# Crystals of space group R3m that contain phosphorus: mean nearest-neighbour distance and band gap

This table contains calculated values of mean nearest-neighbour distance and band gap for 11 crystals of space group R3m that contain phosphorus. The calculations used LDA and were carried out in SIESTA 5.4.2. Unlike the other quantities, the mean atomic mass requires no calculation of the crystal. It is fixed by the formula.

| crystal | mean nearest-neighbour distance (Å) | band gap (eV) | mean atomic mass (u) |
|---|---|---|---|
| ZnAlPS | 2.31 | 2.1 | 38.8 |
| ZnGaPS | 2.33 | 1.9 | 49.5 |
| ZnInPS | 2.38 | 0.8 | 60.8 |
| Ga5As3P2 | 2.38 | 0.9 | 63.5 |
| Al3Ga2As3P2 | 2.39 | 1.2 | 50.7 |
| Ga4SbAsP4 | 2.39 | 0.0 | 59.9 |
| Ga5As4P | 2.41 | 0.7 | 67.9 |
| Al2GaIn4P7 | 2.42 | 0.8 | 57.1 |
| Ga5Sb2As2P | 2.47 | 0.0 | 77.3 |
| NbPCl | 2.48 | 0.0 | 53.1 |
| AuBiPI | 2.78 | 0.0 | 141.0 |

A larger mean nearest-neighbour distance is mostly accompanied by a smaller band gap. The tendency does not hold for Al2GaIn4P7 compared with Ga4SbAsP4. Although the mean nearest-neighbour distance of Al2GaIn4P7 is larger (2.42 Å against 2.39 Å), its band gap, 0.8 eV, is larger than the 0.0 eV of Ga4SbAsP4. The 3 crystals that contain sulfur have a mean band gap of 1.6 eV. The others have a mean of 0.5 eV. For ZnAlPS 2.1 eV, ZnGaPS 1.9 eV, ZnInPS 0.8 eV, which differ only in one element taken from successive periods of the same group, each step down the group lowers the band gap. Ga5As3P2 and Ga4SbAsP4 have nearly the same mean nearest-neighbour distance (2.38 Å and 2.39 Å) but clearly different band gaps (0.9 eV and 0.0 eV).